### Comparing electron affinity, minimum direct gap and ionisation energy in films with (001) faces

Each row of the table is one of 14 films with (001) faces, and the columns give the electron affinity, minimum direct gap and ionisation energy. These numbers were not measured but calculated, with PBEsol in ABINIT 10.8.3.

```
crystal,crystal structure,film,electron affinity (eV),minimum direct gap (eV),ionisation energy (eV)
Ti3S2O4(001),–,"7 Å, S at the surface",5.8,1.077,6.90
RbI(001),–,"8 Å, Rb at the surface",1.8,3.816,5.63
BaH2(001),Pnma,15.5 Å,1.2,2.699,3.66
CaS(001),rock salt,8.5 Å,2.5,2.361,4.84
Si(001),diamond,"12.2 Å, H-capped",4.0,0.976,4.94
SiGeO4(001),P2_1,7.0 Å,5.1,2.984,8.09
KI(001),–,"8 Å, K at the surface",2.0,3.755,5.71
AlN(001),rock salt,16.2 Å,1.4,3.424,4.81
TlI(001),–,"8 Å, Tl at the surface",2.9,2.990,5.85
LiI(001),rock salt,11.8 Å,1.8,4.309,6.04
BaTiAg2Se4(001),I222,8.4 Å,4.4,1.212,5.47
LiAlO2(001),P4_12_12,4.7 Å,2.6,3.500,6.12
BaTiS4(001),C2/c,11.1 Å,4.0,1.304,5.20
LiF(001),rock salt,22.0 Å,0.7,7.093,7.69
```

Of all the crystals in the table, Ti3S2O4(001) has the largest electron affinity, at 5.8 eV, and LiF(001) has the smallest electron affinity, at 0.7 eV. There is a tendency in the table: where the minimum direct gap is larger, the electron affinity is usually smaller. It is a tendency, not a strict law, so some crystals may not follow it. KI(001) does not follow this pattern. Its minimum direct gap of 3.755 eV is larger than the 2.699 eV of BaH2(001), yet its electron affinity, 2.0 eV, is larger than that of BaH2(001) (1.2 eV). Let us look at one more case that does not follow the pattern. For SiGeO4(001) the minimum direct gap is 2.984 eV and for Si(001) it is 0.976 eV, so SiGeO4(001) has the larger minimum direct gap. Even so, its electron affinity of 5.1 eV is larger than the value of 4.0 eV for Si(001). For SiGeO4(001) the minimum direct gap is 2.984 eV, and for TlI(001) it is 2.990 eV, which is very close. The electron affinity of the two is not close at all: 5.1 eV compared with 2.9 eV. We can split the table into two groups. The 3 crystals that contain titanium have an average electron affinity of 4.7 eV, and the other crystals average 2.4 eV.